PBE calculations in CP2K supplied the elastic constant C44 and mean nearest-neighbour distance of the 8 crystals with the rutile structure in the following table.

| crystal | C44 (GPa) | mean nearest-neighbour distance (Å) |
|---|---|---|
| CaH2 | 22.07 | 2.2181 |
| ZnF2 | 30.97 | 2.0679 |
| TeO2 | 47.49 | 2.1980 |
| RuO2 | 109.59 | 1.9620 |
| HfO2 | 109.89 | 2.0863 |
| TiO2 | 114.12 | 1.9584 |
| WO2 | 153.77 | 1.9720 |
| SiO2 | 229.04 | 1.7745 |

No crystal in the table exceeds SiO2 in elastic constant C44 (229.04 GPa), and none falls below CaH2 (22.07 GPa). On the whole, the elastic constant C44 is lower where the mean nearest-neighbour distance is larger. TeO2 and ZnF2 do not fit the pattern. With 2.1980 Å, TeO2 has a larger mean nearest-neighbour distance than ZnF2 with 2.0679 Å, yet the elastic constant C44 of TeO2 (47.49 GPa) is higher than that of ZnF2 (30.97 GPa).